### Worked example: the work function and density of states near the Fermi level of films with (100) faces

We begin with a table of 13 films with (100) faces. It shows the work function and density of states near the Fermi level of each crystal, calculated in the unnamed plane-wave code with HISS. Before these calculations were made, the structures were relaxed with r2SCAN.

| crystal | crystal structure | film | work function (eV) | DOS within 0.2 eV of the Fermi level (states/eV per atom) |
|---|---|---|---|---|
| V8N(100) | P4_2/mnm | 8.6 Å | 4.8 | 0.58 |
| Al3Ru4Mo(100) | I4/mmm | 8.5 Å | 4.8 | 0.36 |
| ScPd7As2(100) | I4/mmm | 8.0 Å | 4.5 | 0.32 |
| NbAl5Ni2(100) | I4/mmm | 7.9 Å | 4.4 | 0.26 |
| Sr2Cu3O5(100) | Cmmm | 5.8 Å | 4.2 | 0.19 |
| Ta8Pd(100) | I4/mmm | 14.4 Å | 3.8 | 0.68 |
| Nb5W2(100) | I4/mmm | 6.4 Å | 3.7 | 0.86 |
| V8Au(100) | I4/mmm | 4.4 Å | 3.6 | 0.39 |
| Nb2Ni(100) | I4/mcm | 12.3 Å | 3.5 | 0.75 |
| WMo8(100) | I4/mmm | 9.4 Å | 3.5 | 0.64 |
| CaNiGe(100) | P4/nmm | 6.2 Å | 3.2 | 0.36 |
| LaTiO3(100) | Pnma | 11.2 Å | 3.0 | 0.31 |
| Hf2Si(100) | I4/mcm | 13.0 Å | 2.7 | 0.39 |

For the crystals listed, work function and density of states near the Fermi level appear to be unrelated. Averaged over the 3 crystals that contain niobium, the density of states near the Fermi level comes to 0.62 states/eV per atom, compared with 0.42 states/eV per atom for the others. The density of states near the Fermi level ranges from 0.19 states/eV per atom for Sr2Cu3O5(100) to 0.86 states/eV per atom for Nb5W2(100).